Computed substitution energy, change in volume per atom and distance to the site's neighbours for a set of point defects in crystals that contain calcium

We report the substitution energy, change in volume per atom and distance to the site's neighbours of 10 point defects in crystals that contain calcium. Every value results from a calculation with PET-OMat-S in UPET 0.3.1.

<table>
<tr><th>crystal</th><th>crystal structure</th><th>defect</th><th>substitution energy (eV)</th><th>change in volume (%)</th><th>mean distance to neighbours (Å)</th></tr>
<tr><td>Ca2Nb2O7</td><td>Fd-3m</td><td>Zr-doped, cell of 44 atoms</td><td>−1.1</td><td>0.8</td><td>2.09</td></tr>
<tr><td>Ca2ZnGe3H2</td><td>Pm</td><td>Sr-doped, cell of 32 atoms</td><td>−0.1</td><td>1.4</td><td>2.54</td></tr>
<tr><td>CaAl2</td><td>cubic Laves</td><td>Pb-doped, cell of 48 atoms</td><td>0.3</td><td>1.3</td><td>2.98</td></tr>
<tr><td>Rb2Ca2SbAs</td><td>P4mm</td><td>Sr-doped, +1.5% biaxial strain in the (001) plane, cell of 24 atoms</td><td>0.4</td><td>−1.7</td><td>4.06</td></tr>
<tr><td>CaNiGe</td><td>P4/nmm</td><td>In-doped, cell of 24 atoms</td><td>0.7</td><td>2.6</td><td>2.69</td></tr>
<tr><td>CaCdF4</td><td>P4/mmm</td><td>Na-doped, cell of 24 atoms</td><td>1.3</td><td>0.3</td><td>2.47</td></tr>
<tr><td>BaCaAl8</td><td>Cmmm</td><td>Rb-doped, cell of 40 atoms</td><td>1.7</td><td>0.0</td><td>3.52</td></tr>
<tr><td>SrCaF4</td><td>P4/mmm</td><td>Y-doped, cell of 24 atoms</td><td>1.7</td><td>1.2</td><td>2.35</td></tr>
<tr><td>CaH2</td><td>Pnma</td><td>Bi-doped, cell of 24 atoms</td><td>4.4</td><td>1.3</td><td>2.54</td></tr>
<tr><td>CsCaCl3</td><td>Cmmm</td><td>Bi-doped, −1.5% biaxial strain in the (110) plane, cell of 30 atoms</td><td>5.9</td><td>2.3</td><td>2.84</td></tr>
</table>

The entries do not reveal a consistent dependence of the distance to the site's neighbours on the substitution energy. Of all entries, Bi-doped CsCaCl3 shows the highest substitution energy, at 5.9 eV, while Zr-doped Ca2Nb2O7 shows the lowest substitution energy, at −1.1 eV. We consider only neutral defects, and their energies use the pure elements as reference for added or removed atoms.